# Table of volume per atom and density for elemental crystals

The values below were calculated, not measured. They cover volume per atom and density for 6 elemental crystals and were obtained with PET-OMat-S in UPET.

```
crystal	structure	volume per atom (Å³)	density (g/cm³)
V	hcp	13.872	6.098
Nb	fcc	18.945	8.143
Ga	R-3m	22.874	5.062
In	hcp	27.779	6.864
Bi	hcp	31.038	11.181
Dy	hcp	31.993	8.434
```

A tendency showed between density and volume per atom: the two mostly rose together. The comparison of V with Ga ran the other way. With 6.098 g/cm³ against 5.062 g/cm³, V had the higher density, yet its volume per atom of 13.872 Å³ was smaller than the 22.874 Å³ of Ga. The density was obtained as mean atomic mass over volume per atom, with mass in u and volume in Å³, and multiplied by 1.6605 to give g/cm³. At the top of the range in density stood Bi with 11.181 g/cm³, and at the bottom Ga with 5.062 g/cm³.